Here are the mean nearest-neighbour distance, density of states near the Fermi level and density of 10 crystals that contain tantalum. None of these values is taken from experiment: each comes from my own TPSS calculation in VASP.

| crystal | structure | mean nearest-neighbour distance (Å) | DOS within 0.2 eV of the Fermi level (states/eV per atom) | density (g/cm³) |
|---|---|---|---|---|
| TaGe | P6_3/mmc | 2.5369 | 0.84 | 9.8 |
| TaN | zinc blende | 2.0588 | 0.67 | 12.0 |
| TaNb2CO2 | Cm | 2.2364 | 0.52 | 9.9 |
| TaNbCN | P-6m2 | 2.2321 | 0.52 | 11.1 |
| HfTaNbN3 | P3m1 | 2.2142 | 0.42 | 12.3 |
| Ta2WN3 | P-6 | 2.0818 | 0.39 | 14.3 |
| TaRuPb2O6 | P4/mmm | 2.1296 | 0.24 | 10.1 |
| BaTaAsO2 | P4/mmm | 2.3713 | 0.19 | 7.8 |
| Ta2NbN3 | P-6 | 2.0901 | 0.11 | 11.9 |
| TaN | P-62m | 2.0936 | 0.10 | 14.1 |

Crystals with a larger mean nearest-neighbour distance mostly have a lower density. Not every pair follows this. For HfTaNbN3 the mean nearest-neighbour distance is 2.2142 Å and for Ta2NbN3 it is 2.0901 Å, so HfTaNbN3 has the larger mean nearest-neighbour distance, yet the density of HfTaNbN3, 12.3 g/cm³, is higher than that of Ta2NbN3, 11.9 g/cm³. In this table TaGe has the largest mean nearest-neighbour distance, 2.5369 Å, and TaN (zinc blende) the smallest, 2.0588 Å.